Films with (100) faces: surface energy, electron affinity and mean nearest-neighbour distance

The following table gives calculated values of surface energy, electron affinity and mean nearest-neighbour distance for 15 films with (100) faces. All calculations used r2SCAN+D4 and were run in the unnamed plane-wave code.

```
crystal          crystal structure    film  surface energy (J/m²)  electron affinity (eV)  mean nearest-neighbour distance (Å)
Ba2Cu2O3(100)                 C2/m  19.4 Å                   0.62                    1.35                                1.981
Ba2Sr2P2O(100)              I4/mmm  12.1 Å                   0.91                    2.11                                2.760
KAuS(100)                     Cmcm  12.5 Å                   0.29                    2.17                                2.605
ThSiO4(100)               I4_1/amd  10.7 Å                   1.04                    2.20                                1.744
Al2BN3(100)                 Cmc2_1   4.5 Å                   3.18                    2.40                                1.679
LaBiTeO2(100)                 I4mm   4.0 Å                   0.73                    2.67                                2.347
InAg2BS4(100)                  I-4  11.1 Å                   0.83                    3.59                                2.126
Zn2GaNO2(100)               Cmc2_1  14.4 Å                   1.14                    3.96                                1.908
SrCu2O3(100)                  Pmmn   8.0 Å                   1.09                    4.16                                1.977
Ga2AgAsSe2(100)              I-4m2   8.0 Å                   0.59                    4.50                                2.426
KAg2AsO4(100)                I-42m  14.7 Å                   0.51                    4.55                                1.969
MgCdHg3S5(100)                Imm2   8.3 Å                   0.44                    4.56                                2.462
Ag2S3(100)                    Fdd2   9.0 Å                   0.50                    4.60                                2.245
MgZn4O5(100)                  C2/m   4.3 Å                   2.39                    4.89                                1.870
Ga5AsP3N(100)                 Imm2   5.6 Å                   1.07                    4.92                                2.224
```

Of all entries, Ga5AsP3N(100) has the largest electron affinity (4.92 eV) and Ba2Cu2O3(100) the smallest (1.35 eV). Plotting the mean nearest-neighbour distance against the electron affinity for these entries gives no recognizable trend. The 3 crystals that contain arsenic have a mean electron affinity of 4.66 eV. The others have a mean of 3.22 eV. KAuS(100) and ThSiO4(100) have nearly the same electron affinity, 2.17 eV and 2.20 eV, but clearly different mean nearest-neighbour distances: 2.605 Å and 1.744 Å.